The effective electron mass, effective hole mass and mean nearest-neighbour distance of 7 sheets that contain sulfur are given in the table below. None of these values is measured: each was calculated with rev-vdW-DF2 in CP2K 2026.2.

| crystal | form | electron mass (mₑ) | hole mass (mₑ) | mean nearest-neighbour distance (Å) |
|---|---|---|---|---|
| Ge2SeS | single layer | 0.300 | 0.4 | 2.4971 |
| SnSeS | single layer | 0.354 | 0.4 | 2.6791 |
| WSeS | single layer | 0.392 | 0.4 | 2.4579 |
| HfS2 | 3 layers | 0.428 | 0.3 | 2.5417 |
| MoS2 | 2 layers | 0.472 | 1.0 | 2.4132 |
| PtSnSe2S2 | single layer | 0.505 | 0.4 | 2.4955 |
| WS2 | 2 layers | 0.620 | 0.9 | 2.4184 |

The mean nearest-neighbour distance ranges from 2.4132 Å for MoS2 up to 2.6791 Å for SnSeS. Crystals whose effective hole mass is larger mostly turn out to have a smaller mean nearest-neighbour distance. SnSeS and HfS2 are a case where the tendency fails, since SnSeS has the larger effective hole mass (0.4 mₑ compared with 0.3 mₑ) but a mean nearest-neighbour distance that is larger (2.6791 Å compared with 2.5417 Å).